**Worked example with crystals of three elements and their minimum direct gaps**

We calculated the minimum direct gaps for 18 crystals of three elements and collected the results in the table below. The method was HSE06@PBE, and the program was GPAW 26.7.0. We did not relax the structures in this step. They had already been relaxed with r2SCAN. The column with the mean atomic mass was taken from the formulas, not from the calculations.

```
crystal,structure,mean atomic mass (u),minimum direct gap (eV)
CaSO4,Cmcm,22.69,8.61
CaZnF4,I4_1/a,30.24,7.73
YOF,P4/nmm,41.30,6.91
Zr3HfO8,Pmm2,48.35,6.27
LuNbO4,P-4m2,55.31,4.32
AgNbO3,R-3,49.75,4.11
TaNbO5,C2/m,50.55,3.71
YTeCl,P6_3mc,83.99,3.10
Ba2CdS3,Pnma,80.54,3.09
ZnGa2S4,I-42m,47.58,3.07
KBiS2,R-3m,78.05,2.45
B2AsP,Pm,31.88,1.96
CdSnO2,P2_1/m,65.78,1.70
Cd5HgS6,P3m1,79.58,1.55
AlBAs2,I2_12_12_1,46.91,1.54
Tl3SbBr6,Fm-3m,121.43,1.29
CsAuI3,I4/mmm,142.12,1.16
TlBiS2,R-3m,119.37,0.88
```

Looking down the minimum direct gap column, we found the largest value for CaSO4 (8.61 eV) and the smallest for TlBiS2 (0.88 eV). As a rule, a larger minimum direct gap went along with a lower mean atomic mass in this table. The rule was a tendency, and it had exceptions. The trend breaks for LuNbO4 and B2AsP. Although the minimum direct gap of LuNbO4 is larger (4.32 eV, compared with 1.96 eV for B2AsP), the mean atomic mass of LuNbO4 is higher (55.31 u, compared with 31.88 u). Likewise, YTeCl had a larger minimum direct gap than AlBAs2 (3.10 eV versus 1.54 eV). Its mean atomic mass, however, was higher: we obtained 83.99 u for YTeCl and 46.91 u for AlBAs2. The 7 crystals that contain oxygen had a mean minimum direct gap of 5.09 eV. For the other crystals the mean was 2.53 eV.